## Maximum atomic spin moment, outward shift of the neighbours, maximum shift of a host atom and density of states near the Fermi level of point defects in crystals that contain palladium

Listed below are 9 point defects in crystals that contain palladium together with their maximum atomic spin moment, outward shift of the neighbours, maximum shift of a host atom and density of states near the Fermi level. All values were calculated with PBE using the unnamed plane-wave code.

<table>
<tr><th>crystal</th><th>crystal structure</th><th>defect</th><th>max. spin moment of an atom (μB)</th><th>mean outward shift of neighbours (Å)</th><th>max. shift of a host atom (Å)</th><th>DOS within 0.4 eV of the Fermi level (states/eV per atom)</th></tr>
<tr><td>Ni2PdPt</td><td>Pmmm</td><td>Pd-on-Pt antisite, cell of 32 atoms</td><td>0.81</td><td>0.004</td><td>0.02</td><td>1.48</td></tr>
<tr><td>FePd</td><td>R-3m</td><td>Fe-on-Pd antisite, cell of 32 atoms</td><td>2.98</td><td>−0.035</td><td>0.05</td><td>0.97</td></tr>
<tr><td>Fe5CoNi2Pd2</td><td>P2/m</td><td>Ni-on-Pd antisite, cell of 30 atoms</td><td>2.87</td><td>−0.047</td><td>0.06</td><td>0.86</td></tr>
<tr><td>MnFePd6</td><td>Fm-3m</td><td>Pd vacancy, cell of 31 atoms</td><td>3.98</td><td>−0.045</td><td>0.06</td><td>0.84</td></tr>
<tr><td>Fe2Ni2PdPt3</td><td>Cmmm</td><td>Fe-on-Pd antisite, cell of 32 atoms</td><td>3.22</td><td>−0.047</td><td>0.06</td><td>0.88</td></tr>
<tr><td>GdPdRuSi2</td><td>I-4m2</td><td>Si vacancy, cell of 24 atoms</td><td>6.97</td><td>0.014</td><td>0.09</td><td>0.61</td></tr>
<tr><td>CoPdO2</td><td>R-3m</td><td>Co vacancy, cell of 27 atoms</td><td>0.21</td><td>0.112</td><td>0.12</td><td>0.53</td></tr>
<tr><td>MnZnPd4</td><td>P2_1/m</td><td>Mn-on-Pd antisite (next to 2 Mn, 8 Pd and 3 Zn), cell of 24 atoms</td><td>3.91</td><td>−0.006</td><td>0.15</td><td>0.41</td></tr>
<tr><td>NiPd2IrGe2</td><td>P2_1/m</td><td>Ni-on-Ge antisite (next to 3 Ir, 1 Ni and 5 Pd), cell of 24 atoms</td><td>0.47</td><td>−0.007</td><td>0.26</td><td>0.61</td></tr>
</table>

The maximum shift of a host atom of the Ni-on-Ge antisite in NiPd2IrGe2, 0.26 Å, is the largest value in the table. At the other end, 0.02 Å is obtained for the Pd-on-Pt antisite in Ni2PdPt. In general, the density of states near the Fermi level is lower where the maximum shift of a host atom is larger. The Ni-on-Ge antisite in NiPd2IrGe2 and the Co vacancy in CoPdO2 go against this. Although the maximum shift of a host atom of the Ni-on-Ge antisite in NiPd2IrGe2 (0.26 Å) is larger than that of the Co vacancy in CoPdO2 (0.12 Å), a higher density of states near the Fermi level is obtained for the Ni-on-Ge antisite in NiPd2IrGe2: 0.61 states/eV per atom against 0.53 states/eV per atom.